This table collects calculated values of minimum direct gaps for 11 crystals that contain scandium. The calculations used PBE as implemented in SIESTA 5.4.2. A separate relaxation with PBEsol supplied the crystal structures. The formula alone fixes the mean atomic mass listed in the table.

| crystal | structure | minimum direct gap (eV) | mean atomic mass (u) |
|---|---|---|---|
| La2ScAlO6 | Fm-3m | 3.22 | 44.58 |
| ScAl3O6 | R3 | 5.28 | 22.19 |
| ScAl2BiO6 | P2_1/c | 1.84 | 40.39 |
| ScN | P6_3/mmc | 1.11 | 29.48 |
| ScBN2 | R3 | 0.64 | 20.95 |
| Sc2AlGa3N6 | P3m1 | 1.86 | 34.18 |
| LuScAl2O6 | P2_1/c | 3.13 | 36.99 |
| ScNbSi2O8 | I-4m2 | 3.09 | 26.84 |
| ScAl2GaN4 | P3m1 | 3.10 | 28.08 |
| ScAl2Ga3N6 | P31m | 2.86 | 32.68 |
| ScAlO3 | I4/mcm | 2.76 | 23.99 |

Sorting the crystals by minimum direct gap leaves their mean atomic masses without a recognizable pattern. At 5.28 eV, the minimum direct gap of ScAl3O6 is the largest in the table. At the other end stands ScBN2, with 0.64 eV. Of the crystals in the table, 8 contain aluminium. Their minimum direct gap averages 3.01 eV, against 1.61 eV for the others. LuScAl2O6 and ScNbSi2O8 have nearly the same minimum direct gap, 3.13 eV and 3.09 eV. Their mean atomic masses differ clearly, at 36.99 u and 26.84 u.